### Table: volume per atom and shear modulus for crystals that contain nitrogen

We look at 15 crystals that contain nitrogen in this table. The columns hold the volume per atom and shear modulus. Every value was calculated with UPET using PET-OMAD-S.

| crystal | structure | volume per atom (Å³) | shear modulus (GPa) |
|---|---|---|---|
| ScIn3N4 | Pm-3m | 12.3 | 107.89 |
| HfTiNbN3 | P3m1 | 10.4 | 142.21 |
| Sc2HfN3 | Immm | 11.2 | 176.30 |
| YSc2In2N5 | Immm | 12.4 | 100.88 |
| Ti2Mo2CN3 | R3m | 9.7 | 135.91 |
| NaScZn4N4 | P2/m | 11.2 | 79.17 |
| Hf2Ti2CN | P2 | 14.3 | 95.29 |
| ZrNbCN | P4/mmm | 11.5 | 149.73 |
| Hf2TiC2N | P3m1 | 11.2 | 172.91 |
| TiAlN2 | P4/mmm | 9.0 | 179.83 |
| YSc2N3 | P-3m1 | 12.2 | 146.27 |
| TiN | zinc blende | 11.8 | 71.55 |
| Al5GaN6 | P4/mmm | 8.5 | 201.28 |
| InBPN | R3m | 13.7 | 64.49 |
| Ti4MoN5 | R-3m | 9.4 | 136.83 |

Now compare volume per atom and shear modulus. Crystals with a larger volume per atom mostly have a lower shear modulus. This is a tendency, not a strict rule. Here is a case that breaks the rule. Sc2HfN3 has a volume per atom of 11.2 Å³, Ti4MoN5 one of 9.4 Å³. So the volume per atom is larger for Sc2HfN3. Its shear modulus is 176.30 GPa, though, and that is higher than 136.83 GPa for Ti4MoN5. In this set, Al5GaN6 has the highest shear modulus: 201.28 GPa. InBPN lies at the other end, with 64.49 GPa. Compare two groups. Group one: the 3 crystals that contain indium, with a mean shear modulus of 91.09 GPa. Group two: the rest, with 140.61 GPa. These results say nothing about whether each crystal can be made. A few of them are known only on paper.